Crystals of two elements: mean nearest-neighbour distance and c-axis Drude plasma energy

Using SIESTA 5.4.2 with PBE, the mean nearest-neighbour distance and c-axis Drude plasma energy of 16 crystals of two elements were calculated, and they are listed in the following table.

| crystal | mean nearest-neighbour distance (Å) | c-axis Drude plasma energy (eV) |
|---|---|---|
| RhIr (P4/mmm) | 2.72 | 9.462 |
| RhRu (R-3m) | 2.70 | 8.535 |
| AlAg (I4_1/amd) | 2.87 | 7.713 |
| RuMo (R-3m) | 2.76 | 7.274 |
| MgB2 (P6/mmm) | 2.03 | 6.806 |
| ZrH (P4_2/mmc) | 2.05 | 5.117 |
| MoSb (WC type) | 2.76 | 4.477 |
| NiCu (WC type) | 2.50 | 4.471 |
| MoC (WC type) | 2.20 | 3.846 |
| LiPt (WC type) | 2.65 | 3.306 |
| BaAu2 (P6/mmm) | 3.06 | 3.289 |
| WSi2 (I4/mmm) | 2.62 | 2.970 |
| CaGe2 (R-3m) | 2.77 | 2.426 |
| Ca2N (R-3m) | 2.43 | 0.938 |
| Ba2N (R-3m) | 2.75 | 0.812 |
| LiIr (WC type) | 2.66 | 0.567 |

- Comparing the mean nearest-neighbour distance with the c-axis Drude plasma energy across the table reveals no clear pattern.
- The c-axis Drude plasma energy ranges from 0.567 eV for LiIr to 9.462 eV for RhIr.
- With a mean nearest-neighbour distance of 2.72 Å, RhIr is very close to MoSb (2.76 Å), but its c-axis Drude plasma energy of 9.462 eV differs clearly from the 4.477 eV of MoSb.